We consider 6 films that contain iron. Their surface energy, net spin moment per atom, ionisation energy and mean nearest-neighbour distance were calculated with the unnamed code at the r2SCAN level and are listed below.

\begin{tabular}{lrrrrrr}
\hline
crystal & crystal structure & film & surface energy (J/m²) & net moment per atom (μB) & ionisation energy (eV) & mean nearest-neighbour distance (Å) \\
\hline
RbFeCl3(10-10) & P6\_3/mmc & 12.2 Å & 0.12 & 0.80 & 3.8 & 2.64 \\
Sr2Fe2Se2OF2(100) & I4/mmm & 4.0 Å & 0.66 & 0.89 & 4.4 & 2.31 \\
Sr2FeO3(010) & Immm & 7.6 Å & 1.03 & 0.67 & 2.2 & 2.12 \\
Ba2FeBiO6(110) & Fm-3m & 5.8 Å & 0.62 & 0.30 & 5.5 & 2.00 \\
MgFeF4(100) & Cmmm & 10.0 Å & 0.74 & 0.67 & 4.5 & 1.97 \\
TiFeO3(10-11) & R-3 & 8.3 Å & 1.27 & 0.80 & 4.1 & 1.87 \\
\hline
\end{tabular}

A tendency can be seen in the table: a higher surface energy mostly comes with a smaller mean nearest-neighbour distance. Not every pair follows this pattern. For Sr2Fe2Se2OF2(100) the surface energy is 0.66 J/m² and for Ba2FeBiO6(110) it is 0.62 J/m², so Sr2Fe2Se2OF2(100) has the higher surface energy, yet the mean nearest-neighbour distance of Sr2Fe2Se2OF2(100), 2.31 Å, is larger than the 2.00 Å of Ba2FeBiO6(110). The largest mean nearest-neighbour distance is found for RbFeCl3(10-10) and the smallest for TiFeO3(10-11).